The following table contains longitudinal speed of sound, shear modulus and Poisson's ratio for 7 crystals that contain manganese. The values were calculated with UPET 0.3.1 at the PET-OMat-S level.

| crystal | longitudinal speed of sound (km/s) | shear modulus (GPa) | Poisson's ratio |
|---|---|---|---|
| HfMn3Fe3Si4Ge2 (P1) | 6.163 | 99.7 | 0.2350 |
| MnAl5Co2PtIr (Pm) | 5.622 | 83.5 | 0.2927 |
| MnFe4Ni3Pt2 (P4mm) | 5.142 | 87.8 | 0.2927 |
| TiMnZnPb (Pmm2) | 3.425 | 25.8 | 0.3311 |
| MnGa4Ir3 (Im-3m) | 4.266 | 61.0 | 0.3366 |
| Mn2Fe3Co3 (R-3m) | 5.778 | 85.4 | 0.2748 |
| Mn6PtIrN2 (P4/mmm) | 4.005 | 59.2 | 0.2291 |

Crystals with a higher longitudinal speed of sound tend to have a higher shear modulus as well. An exception is formed by MnAl5Co2PtIr and MnFe4Ni3Pt2: the longitudinal speed of sound of MnAl5Co2PtIr (5.622 km/s) is higher than that of MnFe4Ni3Pt2 (5.142 km/s), yet its shear modulus (83.5 GPa) is lower than that of MnFe4Ni3Pt2 (87.8 GPa). Among the crystals listed, HfMn3Fe3Si4Ge2 has the highest shear modulus, at 99.7 GPa, and TiMnZnPb the lowest, at 25.8 GPa. The mean shear modulus amounts to 91.0 GPa among the 3 crystals that contain iron and to 57.4 GPa among the rest.